Calculated values of net spin moments per atom for crystals of the NiAs type

The table lists the net spin moments per atom of 8 crystals of the NiAs type, calculated with LDA in FLEUR. All crystal structures had been relaxed with PBEsol before these calculations. The mean atomic mass column was determined from the composition alone and did not depend on the calculations.

```
crystal	mean atomic mass (u)	net moment per atom (μB)
MnSi	41.5	0.00
CrS	42.0	0.99
CrSe	65.5	1.51
MnSe	67.0	0.00
CoAg	83.4	0.83
CrSb	86.9	1.23
CrTe	89.8	1.61
MnBi	132.0	1.62
```

The mean atomic mass tended to be higher where the net spin moment per atom was larger, with some exceptions. The trend was broken by CrS and MnSe: although the net spin moment per atom was larger for CrS (0.99 μB) than for MnSe (0.00 μB), the mean atomic mass of CrS was lower, at 42.0 u against 67.0 u. A further exception was found for CrSe and CoAg. Although the net spin moment per atom of CrSe was larger (1.51 μB vs. 0.83 μB), its mean atomic mass of 65.5 u was lower than the 83.4 u of CoAg. The mean net spin moment per atom was 1.33 μB among the 4 crystals that contain chromium and 0.61 μB among those that did not. Although the net spin moment per atom of CrTe (1.61 μB) was close to that of MnBi (1.62 μB), the mean atomic mass differed markedly, at 89.8 u against 132.0 u.